# Computed mean nearest-neighbour distance, density, density of states near the Fermi level and formation energy of crystals of space group Immm

For 6 crystals of space group Immm, the mean nearest-neighbour distance, density, density of states near the Fermi level and formation energy were computed with r2SCAN in VASP 6.6.1. The table shows them.

| crystal | mean nearest-neighbour distance (Å) | density (g/cm³) | DOS within 0.2 eV of the Fermi level (states/eV per atom) | formation energy (eV/atom) |
|---|---|---|---|---|
| Ta2Nb3C5 | 2.2317 | 10.38 | 0.327 | -0.72 |
| GaIn2S3 | 2.7137 | 5.14 | 0.272 | -0.50 |
| Ta2AlGe | 2.6919 | 11.56 | 0.428 | -0.15 |
| NiCuAu2Sn2 | 2.6752 | 11.82 | 0.413 | -0.08 |
| GaIn2Se3 | 2.8391 | 6.19 | 0.310 | -0.49 |
| GaIn2Te3 | 3.0361 | 6.57 | 0.388 | -0.33 |

As a tendency, a higher density goes with a higher density of states near the Fermi level. An exception is Ta2Nb3C5: its density is higher than that of GaIn2Te3 (10.38 g/cm³ against 6.57 g/cm³), yet its density of states near the Fermi level is lower (0.327 states/eV per atom against 0.388 states/eV per atom).